Here we give the band gaps for 12 crystals that contain silicon. These are calculated values, obtained with HSE06 in VASP. The structures were not relaxed with the method used for these calculations. They come from an earlier relaxation with PBE. The mean atomic mass is not a calculated result. It follows directly from the chemical formula.

<table>
<tr><th>crystal</th><th>band gap (eV)</th><th>mean atomic mass (u)</th></tr>
<tr><td>TiSi5C6 (P3m1)</td><td>1.76</td><td>21.7</td></tr>
<tr><td>YInSi2O7 (C2)</td><td>5.24</td><td>33.8</td></tr>
<tr><td>Si2SnC (Pmn2_1)</td><td>0.89</td><td>46.7</td></tr>
<tr><td>Zr4PdPt3Si4 (Pm)</td><td>0.00</td><td>97.4</td></tr>
<tr><td>Si3SnO8 (C2/m)</td><td>5.09</td><td>27.6</td></tr>
<tr><td>SiGeO4 (P-3m1)</td><td>5.63</td><td>27.5</td></tr>
<tr><td>Ru2SiGe (P2_1)</td><td>0.62</td><td>75.7</td></tr>
<tr><td>WSi2GeO8 (Pm)</td><td>0.00</td><td>36.7</td></tr>
<tr><td>Si3SnO8 (P3)</td><td>5.15</td><td>27.6</td></tr>
<tr><td>Zr2TiSiO8 (C2/m)</td><td>3.01</td><td>32.2</td></tr>
<tr><td>BaZrSi3O9 (P-6c2)</td><td>6.40</td><td>32.6</td></tr>
<tr><td>SnGeSiC (P3m1)</td><td>0.00</td><td>57.9</td></tr>
</table>

Sorting the table by band gap shows the mean atomic mass mostly decreasing as the band gap increases. BaZrSi3O9 goes against the trend when set beside TiSi5C6. Its band gap is larger, 6.40 eV against 1.76 eV, while its mean atomic mass is higher, 32.6 u against 21.7 u. For the other crystals the mean band gap is 0.65 eV, whereas the 7 crystals that contain oxygen average 4.36 eV.